This page collects calculated distance to the site's neighbours and change in volume per atom for 11 point defects in crystals that contain nitrogen. The calculations were carried out in UPET at the PET-OMat-S+D3(BJ) level.

| crystal | crystal structure | defect | mean distance to neighbours (Å) | change in volume (%) |
|---|---|---|---|---|
| Al3GaB2N6 | Cm | Pb-doped, cell of 36 atoms | 2.11 | 3.40 |
| AgBC4N4 | P-43m | As-doped, cell of 40 atoms | 1.66 | 2.93 |
| Al2InN3 | P3m1 | Cd-doped, cell of 36 atoms | 2.24 | 2.83 |
| SiGe5N8 | Pm | Sb-doped, cell of 28 atoms | 1.97 | 2.47 |
| AlN | wurtzite | 6.25% C | 1.92 | 1.43 |
| ScAlGa2N4 | P-42m | 12.5% C | 2.01 | 1.43 |
| Si2N2O | Cmc2_1 | C-doped, cell of 40 atoms | 1.76 | 0.59 |
| Li2MnN2 | P-3m1 | 4.17% C | 1.99 | 0.45 |
| Zn2SiSnN4 | Pc | 12.5% Al | 1.91 | -0.84 |
| Ga2AsN | P3m1 | 25% Ge | 2.43 | -1.12 |
| Sc3AlN4 | C2/m | 8.33% Ti | 2.12 | -1.49 |

Of all crystals in the table, As-doped AgBC4N4 has the smallest distance to the site's neighbours (1.66 Å) and Ga2AsN with 25% Ge the largest (2.43 Å). When the distance to the site's neighbours and the change in volume per atom are compared across the table, no consistent relation is found. The 3 crystals that contain gallium have a mean distance to the site's neighbours of 2.18 Å, the others one of 1.95 Å. AlN with 6.25% C and Zn2SiSnN4 with 12.5% Al have nearly the same distance to the site's neighbours (1.92 Å and 1.91 Å) but clearly different change in volume per atom values (1.43 % and -0.84 %).